**Calculated electron affinity, band gap and ionisation energy: films with (11-20) faces**

The table lists electron affinity, band gap and ionisation energy for 9 films with (11-20) faces, calculated with HSEsol in VASP. Before these calculations, all structures had been relaxed with PBE.

```
crystal            crystal structure   film  electron affinity (eV)  band gap (eV)  ionisation energy (eV)
In3SbAsP(11-20)                 P3m1  8.9 Å                   3.950           1.37                    5.32
AlIn2As3(11-20)                 P3m1  8.5 Å                   3.868           1.69                    5.56
GeSn2Te2Se(11-20)               P3m1  4.3 Å                   3.837           1.37                    5.20
Al2PN(11-20)                    P3m1  5.2 Å                   3.707           2.23                    5.94
GaInAs2(11-20)                   R3m  4.2 Å                   3.477           2.19                    5.66
AlInCu2O4(11-20)               P-3m1  7.8 Å                   4.025           1.50                    5.53
ScAlGaN3(11-20)                 P3m1  9.2 Å                   2.993           2.10                    5.09
GaIn2SbAs2(11-20)               P3m1  8.8 Å                   3.916           1.35                    5.26
In2AsP(11-20)                    R3m  8.6 Å                   3.909           1.60                    5.50
```

Of the crystals listed, AlInCu2O4(11-20) has the largest electron affinity and ScAlGaN3(11-20) the smallest. Band gap and electron affinity tend to move in opposite directions: where band gap is larger, electron affinity is mostly smaller. The tendency does not hold for Al2PN(11-20) and ScAlGaN3(11-20). Although the band gap of Al2PN(11-20) (2.23 eV) is larger than that of ScAlGaN3(11-20) (2.10 eV), its electron affinity (3.707 eV) is larger than that of ScAlGaN3(11-20) (2.993 eV). Crystals that contain gallium (3 of them) average 3.462 eV in electron affinity. The remaining crystals average 3.883 eV.